### Effective electron mass and minimum direct gap for a set of crystals of space group P4mm

We report the effective electron mass and minimum direct gap of 9 crystals of space group P4mm, calculated at the PBE level with VASP. Mean atomic masses are taken from the chemical formulas rather than from the calculations.

```
crystal        mean atomic mass (u)  electron mass (mₑ)  minimum direct gap (eV)
NaHf2BiO6                     68.49               0.968                     2.80
BaMg2AsP                      58.37               0.353                     1.24
BaSr2AsP                      83.69               0.289                     1.26
K2Ca2SbAs                     59.17               0.234                     1.43
Ba4ZrHf3S2O10                 70.01               0.578                     2.31
K2Ca2BiAs                     73.71               0.182                     0.99
Cs2Mg2BiSb                   107.53               0.273                     0.79
Cs2BrCl                       95.29               0.340                     4.42
BaCa2AsP                      64.68               0.312                     1.84
```

The minimum direct gap ranges from 0.79 eV for Cs2Mg2BiSb to 4.42 eV for Cs2BrCl. Crystals with a larger effective electron mass tend to have a larger minimum direct gap as well. An exception appears for BaMg2AsP and K2Ca2SbAs, where BaMg2AsP has the larger effective electron mass (0.353 mₑ against 0.234 mₑ) but a smaller minimum direct gap (1.24 eV against 1.43 eV). The 5 crystals that contain arsenic have a mean minimum direct gap of 1.35 eV, compared with 2.58 eV for the rest.